For 10 crystals that contain magnesium, the bulk modulus, minimum optical phonon frequency and mean nearest-neighbour distance were calculated with LDA in the unnamed code and are given below.

```
crystal,structure,bulk modulus (GPa),min. optical phonon at Γ (cm⁻¹),mean nearest-neighbour distance (Å)
MgSiN2,R3m,168.23,202,1.77
MgGeN2,R3m,148.58,154,1.86
MgZnO2,P3m1,143.58,130,1.95
MgSnN2,R3m,129.91,121,2.03
Mg3Al4,C2/m,60.71,106,2.90
Mg8SiGe2Sn,I4/mmm,54.23,102,2.74
Mg2ZnCdO4,P3m1,129.75,54,1.97
Na2MgZn,P6_3/mmc,22.67,53,2.92
Na2MgCd,P6_3/mmc,21.98,40,3.01
Na2MgHg,P6_3/mmc,25.64,33,2.96
```

Across the table, bulk modulus and minimum optical phonon frequency largely rise together. Mg2ZnCdO4 has a higher bulk modulus than Mg3Al4, 129.75 GPa against 60.71 GPa, but a lower minimum optical phonon frequency, 54 cm⁻¹ against 106 cm⁻¹. This runs against the trend. The minimum optical phonon frequency ranges from 33 cm⁻¹ for Na2MgHg to 202 cm⁻¹ for MgSiN2.